Crystals that contain bromine: minimum direct gap and formation energy

This entry collects 8 crystals that contain bromine. For each one I list the minimum direct gap and formation energy, calculated in GPAW 26.7.0 at the PBE level.

| crystal | structure | minimum direct gap (eV) | formation energy (eV/atom) |
|---|---|---|---|
| Ag2IBr | P4/nmm | 2.3 | −0.33 |
| WSBr | F-43m | 0.9 | −0.63 |
| Rb2SnI3Br3 | Fmm2 | 0.5 | −1.16 |
| Na2CuBr2Cl | P3m1 | 1.4 | −1.18 |
| Cs3HBr2 | P-6m2 | 3.0 | −1.26 |
| RbSrIBr2 | P4/mmm | 3.9 | −1.94 |
| Mg3Br4F2 | I4/mmm | 3.3 | −2.08 |
| Cs2BrF | R-3m | 4.3 | −2.22 |

I get the smallest minimum direct gap for Rb2SnI3Br3 (0.5 eV) and the largest minimum direct gap for Cs2BrF (4.3 eV). The minimum direct gap and the formation energy tend to move in opposite directions in this table, although a few rows break the pattern. I note Ag2IBr as an exception. Against Rb2SnI3Br3, it has the larger minimum direct gap (2.3 eV against 0.5 eV), while its formation energy is higher (−0.33 eV/atom against −1.16 eV/atom).